# The mean nearest-neighbour distance and formation energy of crystals that contain phosphorus from calculation

The table lists the mean nearest-neighbour distance and formation energy of 13 crystals that contain phosphorus, calculated with LDA in GPAW 26.7.0.

```
crystal,mean nearest-neighbour distance (Å),formation energy (eV/atom)
B3PN2 (P-6m2),1.600,-0.1663
GaBP2 (P3m1),2.067,-0.1263
Rh2P (antifluorite),2.366,-0.7806
Ga2In2SbP3 (Amm2),2.450,-0.1938
In4As3P (I-42m),2.557,-0.2156
Al2InAs2P (I-4m2),2.437,-0.4064
Zn2PBr (P-6m2),2.449,-0.1720
Al2GaPN2 (P3m1),1.987,-0.7340
MgZn2AsP (P3m1),2.484,-0.3529
GaAlP2 (P-4m2),2.352,-0.4971
GaInAsP (Pmm2),2.435,-0.2628
B4SbAsP2 (Pmm2),2.009,-0.0677
AlBP2 (P-4m2),2.097,-0.2668
```

Among these crystals, the mean nearest-neighbour distance is largest for In4As3P (2.557 Å) and smallest for B3PN2 (1.600 Å). Across the table, the formation energy varies without evident dependence on the mean nearest-neighbour distance. The mean nearest-neighbour distance is 1.987 Å for Al2GaPN2 and 2.009 Å for B4SbAsP2, nearly equal, whereas the formation energy is clearly different at -0.7340 eV/atom and -0.0677 eV/atom respectively.